I calculated the bulk modulus, volume per atom and density of 16 crystals of space group P4/mmm with PBE, using SIESTA 5.4.2, and the values are collected in the table below.

```
crystal,bulk modulus (GPa),volume per atom (Å³),density (g/cm³)
KNaH2,17.2,19.1,1.392
SrLi4Se2Br2,24.0,26.4,3.030
SrLi4Te2Br2,18.4,30.4,3.215
Mg4GeSn,45.8,24.4,3.270
CaCuO2,120.1,12.2,4.620
YAlN2,172.8,12.3,4.850
Sc2AlRu,109.8,17.8,5.072
GeSiC2,187.2,9.7,5.360
ScGaN2,192.3,10.9,5.423
La2PN,81.3,23.7,5.663
SnPbF4,78.6,17.2,6.460
CdCuO2,135.8,12.0,7.200
Cd7Ge,59.1,21.8,8.186
AgSb,70.8,23.2,8.218
HfTiN2,262.5,10.8,9.736
ZnAgPt2,172.1,15.6,14.951
```

Of all the crystals here, SrLi4Te2Br2 has the largest volume per atom, 30.4 Å³, and GeSiC2 the smallest volume per atom, 9.7 Å³. Where the volume per atom is larger, the bulk modulus is mostly lower. An exception I noticed is Mg4GeSn: its volume per atom of 24.4 Å³ is above the 19.1 Å³ of KNaH2, but its bulk modulus, 45.8 GPa, is higher than the 17.2 GPa I get for KNaH2. A further case is YAlN2 compared with CdCuO2. With 12.3 Å³ against 12.0 Å³, YAlN2 has a larger volume per atom, though its bulk modulus is higher, at 172.8 GPa for YAlN2 and 135.8 GPa for CdCuO2.

As usual for PBE, the volumes are likely slightly larger than measured and the densities slightly too low.